Below are volume per atom and density of 9 crystals of space group Pnnm. None of the values is measured. They were computed in VASP with PBEsol. Mean atomic mass is derived from the formula. It is not an output of the calculations.

```
crystal  volume per atom (Å³)  density (g/cm³)  mean atomic mass (u)
PbS2                    27.31              5.5                  90.4
MgH2                    10.02              1.5                   8.8
CrN2                     8.35              5.3                  26.7
FeAs2                   14.71              7.7                  68.6
ZnF2                    11.64              4.9                  34.5
MoS2                    15.92              5.6                  53.4
FeS2                    13.01              5.1                  40.0
FeB4                     7.04              4.7                  19.8
WS2                     16.35              8.4                  82.7
```

The density spans from 1.5 g/cm³ for MgH2 to 8.4 g/cm³ for WS2. The trend is positive. A higher mean atomic mass usually comes with a higher density. PbS2 goes against this trend. Its mean atomic mass is higher than that of FeAs2, 90.4 u against 68.6 u. Yet its density is lower, 5.5 g/cm³ against 7.7 g/cm³. PbS2 has the heavier atoms. Yet FeAs2 is the denser crystal. The atoms of PbS2 occupy 27.31 Å³ each, against 14.71 Å³. Density is mass over volume per atom. The extra volume outweighs the extra mass.